The table below lists the distance to the site's neighbours and density of states near the Fermi level of 7 gallium-doped crystals that contain germanium, all calculated with PBE in GPAW 26.7.0.

```
crystal   crystal structure                      defect  mean distance to neighbours (Å)  DOS within 0.4 eV of the Fermi level (states/eV per atom)
Si2Ge3Sn               P3m1  Ga-doped, cell of 24 atoms                             2.47                                                       0.12
Ge5Sn                  P3m1  Ga-doped, cell of 24 atoms                             2.48                                                       0.12
Si2Ge5Sn               P3m1  Ga-doped, cell of 32 atoms                             2.45                                                       0.09
Si3Ge4Sn               P3m1  Ga-doped, cell of 32 atoms                             2.46                                                       0.09
WGe2                 I4/mmm  Ga-doped, cell of 27 atoms                             2.75                                                       0.29
CaAl2Ge2              P-3m1  Ga-doped, cell of 30 atoms                             2.60                                                       0.13
WSiGe                  I4mm  Ga-doped, cell of 27 atoms                             2.70                                                       0.22
```

On average, the density of states near the Fermi level comes to 0.10 states/eV per atom for the 4 crystals that contain tin, and to 0.21 states/eV per atom for the rest. As a rule, distance to the site's neighbours and density of states near the Fermi level rise together in this table.